The table lists the gap between filled and empty levels and maximum atomic spin moment of 9 point defects in crystals that contain manganese. All values were calculated with HSE06 in the unnamed plane-wave code. The geometries come from an earlier relaxation with PBE, a separate method.

```
crystal      crystal structure                                     defect  gap between filled and empty levels (eV)  max. spin moment of an atom (μB)
Li2MgMn3O8                R-3m                 Fe-doped, cell of 28 atoms                                      3.08                               2.7
SrMn2O4                 I4_1/a                 Zn-doped, cell of 28 atoms                                      0.61                               3.2
Ba2MnO3                   C2/c                 Cr-doped, cell of 24 atoms                                      2.09                               3.9
V2Mn2O7                   C2/m  O vacancy (2-fold site), cell of 32 atoms                                      1.33                               4.0
Mn3O4                 I4_1/amd                  S-doped, cell of 28 atoms                                      1.60                               4.1
Mn2NiO3                  P-3m1           O interstitial, cell of 49 atoms                                      2.01                               4.2
MnS                     Cmc2_1                 As-doped, cell of 32 atoms                                      1.01                               4.2
K2MnPI                    Ima2           K interstitial, cell of 31 atoms                                      0.83                               4.2
Na4Li2MnCl8             I4/mmm                 Br-doped, cell of 30 atoms                                      5.29                               4.5
```

No clear link between the maximum atomic spin moment and the gap between filled and empty levels appears in this table. The largest gap between filled and empty levels belongs to Br-doped Na4Li2MnCl8. The smallest gap between filled and empty levels belongs to Zn-doped SrMn2O4.